Band gap and volume per atom calculated for crystals of space group I-4 that contain oxygen

Listed here are 9 crystals of space group I-4 that contain oxygen together with their band gap and volume per atom, which were obtained from PBEsol calculations in the unnamed code.

\begin{tabular}{lrr}
\hline
crystal & band gap (eV) & volume per atom (Å³) \\
\hline
Mg4SiGeO8 & 3.76 & 11.615 \\
Lu2NbVO8 & 2.74 & 11.497 \\
NaInRe2O8 & 1.69 & 15.646 \\
SrCaAu4O8 & 1.67 & 13.324 \\
AgAuRe2O8 & 1.16 & 13.586 \\
CuAuRe2O8 & 0.78 & 13.064 \\
Hf2NbVO8 & 0.00 & 10.591 \\
MnAlCdAgO4 & 0.00 & 13.351 \\
SrCaZrRuO6 & 0.00 & 12.437 \\
\hline
\end{tabular}

No clear relation between the band gap and the volume per atom is apparent in this table.

Band gaps calculated with PBEsol are usually smaller than measured ones.